# Calculated elastic constant C13, volume per atom and effective hole mass of crystals that contain zirconium

Using PBE+D3(BJ) as implemented in the unnamed plane-wave code, we obtain the elastic constant C13, volume per atom and effective hole mass of 6 crystals that contain zirconium, shown in the table.

| crystal | structure | C13 (GPa) | volume per atom (Å³) | hole mass (mₑ) |
|---|---|---|---|---|
| Zr3HfP4I4 | P3m1 | 8 | 26.28 | 1.1 |
| ZrSn3S8 | P-3m1 | 13 | 22.49 | 0.5 |
| Zr2SeS3 | P3m1 | 9 | 22.44 | 0.3 |
| ZrSnSe2S2 | P3m1 | 11 | 23.78 | 0.3 |
| ZrHf3P4I4 | P3m1 | 8 | 26.20 | 1.1 |
| Zr3Hf4TiS16 | P-3m1 | 9 | 21.32 | 0.6 |

The elastic constant C13 mostly decreases as the effective hole mass increases: a larger effective hole mass usually comes with a lower elastic constant C13. Compared with Zr2SeS3, ZrSn3S8 has a larger effective hole mass (0.5 mₑ against 0.3 mₑ) but a higher elastic constant C13 (13 GPa against 9 GPa), contrary to the trend.